## Table of c-axis Drude plasma energy, Fermi velocity and basal-plane product of resistivity and mean free path for elemental crystals

Using the unnamed code with r2SCAN, I obtained c-axis Drude plasma energy, Fermi velocity and basal-plane product of resistivity and mean free path for 12 elemental crystals. These are listed in the table.

| crystal | c-axis Drude plasma energy (eV) | mean Fermi velocity (×10⁵ m/s) | basal-plane product of resistivity and mean free path (×10⁻¹⁶ Ω m²) |
|---|---|---|---|
| Al (I4_1/amd) | 13.2 | 14.614 | 5.114 |
| Ag (P6_3/mmc) | 9.2 | 14.403 | 8.551 |
| Au (I4/mmm) | 9.1 | 14.309 | 8.538 |
| Au (P6_3/mmc) | 8.9 | 13.969 | 8.378 |
| Au (R-3m) | 8.9 | 13.667 | 8.306 |
| Si (I4_1/amd) | 10.9 | 13.322 | 6.540 |
| Ru (R-3m) | 5.5 | 5.609 | 4.622 |
| Pt (R-3m) | 6.4 | 3.749 | 3.811 |
| W (P6/mmm) | 8.4 | 3.690 | 7.524 |
| Pt (P6_3/mmc) | 4.8 | 3.594 | 3.701 |
| Lu (R-3m) | 4.1 | 2.687 | 14.243 |
| Pd (R-3m) | 4.9 | 2.376 | 3.992 |

The largest value of Fermi velocity in this set, 14.614 ×10⁵ m/s, is that of Al. The smallest, 2.376 ×10⁵ m/s, is that of Pd. The Fermi velocity and the c-axis Drude plasma energy tend to rise together: a higher Fermi velocity usually comes with a higher c-axis Drude plasma energy. This does not hold for Au (I4/mmm) and Si. Although Au (I4/mmm) has the higher Fermi velocity (14.309 ×10⁵ m/s against 13.322 ×10⁵ m/s), its c-axis Drude plasma energy of 9.1 eV is lower than that of Si, 10.9 eV. For the 3 crystals that contain gold, the Fermi velocity averages 13.982 ×10⁵ m/s. For all other crystals in the table it averages 7.116 ×10⁵ m/s. Although the Fermi velocity of Al (14.614 ×10⁵ m/s) is close to that of Ag (14.403 ×10⁵ m/s), their c-axis Drude plasma energies differ clearly, at 13.2 eV and 9.2 eV.